I calculated the change in volume per atom, distance to the site's neighbours and substitution energy of 16 tin-doped crystals that contain oxygen with MACE-MPA-0 in MACE 0.3.16, and the table below lists the results.

```
crystal,crystal structure,defect,change in volume (%),mean distance to neighbours (Å),substitution energy (eV)
RuBiO3,R3c,"Sn-doped, cell of 30 atoms",-1.1,2.20,0.0
LaInCu2O4,C2/m,"Sn-doped, cell of 32 atoms",-0.6,2.15,0.1
GaInCu2O4,P-3m1,"Sn-doped, cell of 32 atoms",1.9,2.14,0.7
GaIn3O6,R3,"Sn-doped, cell of 40 atoms",0.1,2.14,0.2
Sc2Si2O7,C2/m,"Sn-doped, cell of 55 atoms",-0.1,2.13,5.8
In2O3,Ia-3,"Sn-doped, cell of 40 atoms",-0.5,2.13,-0.1
La2ScInO6,P2_1/c,"Sn-doped, cell of 40 atoms",-0.6,2.11,0.2
GaInO3,R-3,"Sn-doped, cell of 40 atoms",1.8,2.10,0.7
GaBO3,R-3c,"Sn-doped, cell of 40 atoms",2.0,2.10,1.0
AlGaAg2O4,P-3m1,"Sn-doped, cell of 32 atoms",2.4,2.08,1.2
Sr2TiTaO6,P4/mmm,"Sn-doped, cell of 40 atoms",1.4,2.05,5.2
ZrO2,P4_2/nmc,"Sn-doped, cell of 48 atoms",0.7,2.05,5.3
HfO2,P4_2/nmc,"Sn-doped, cell of 24 atoms",0.5,2.03,6.3
SrSiO3,cubic perovskite,"Sn-doped, cell of 40 atoms",4.6,2.02,3.1
SiGeO4,I4_1md,"Sn-doped, cell of 36 atoms",2.7,2.01,1.0
Ba3Nb2O8,R-3m,"Sn-doped, cell of 26 atoms",0.2,1.97,5.7
```

Crystals with a higher substitution energy mostly have a smaller distance to the site's neighbours, though not without exceptions. An exception I find is Sn-doped Sc2Si2O7, whose substitution energy (5.8 eV) is higher than that of Sn-doped SiGeO4 (1.0 eV) while its distance to the site's neighbours (2.13 Å) is larger than that of Sn-doped SiGeO4 (2.01 Å).